### Table of distance to the site's neighbours and maximum atomic spin moment for point defects in crystals that contain thallium

Listed here are 6 point defects in crystals that contain thallium with their distance to the site's neighbours and maximum atomic spin moment. I obtained every value from r2SCAN calculations run in the unnamed plane-wave code.

```
crystal      crystal structure                      defect  mean distance to neighbours (Å)  max. spin moment of an atom (μB)
LiInTl2F6                Fm-3m  Sn-doped, cell of 40 atoms                           2.1453                              0.18
NbTl3S4                  I-43m                    8.33% Hg                           2.9728                              0.33
Tl3AsSe3                   R3m  Ti-doped, cell of 28 atoms                           2.5016                              0.63
Tl2O                         –                25% N, sheet                           2.5448                              0.65
Tl3SbS3                    R3m   P-doped, cell of 28 atoms                           2.5014                              0.33
Cs2Tl2Cl3F3                R3m  Si-doped, cell of 30 atoms                           2.1122                              0.25
```

I find the largest value of distance to the site's neighbours for NbTl3S4 with 8.33% Hg, 2.9728 Å, and the smallest for Si-doped Cs2Tl2Cl3F3, 2.1122 Å. On the whole, the distance to the site's neighbours rises with the maximum atomic spin moment, though not for every pair. Ti-doped Tl3AsSe3 and NbTl3S4 with 8.33% Hg go against this: Ti-doped Tl3AsSe3 has the larger maximum atomic spin moment of the two (0.63 μB against 0.33 μB), yet its distance to the site's neighbours is smaller (2.5016 Å against 2.9728 Å).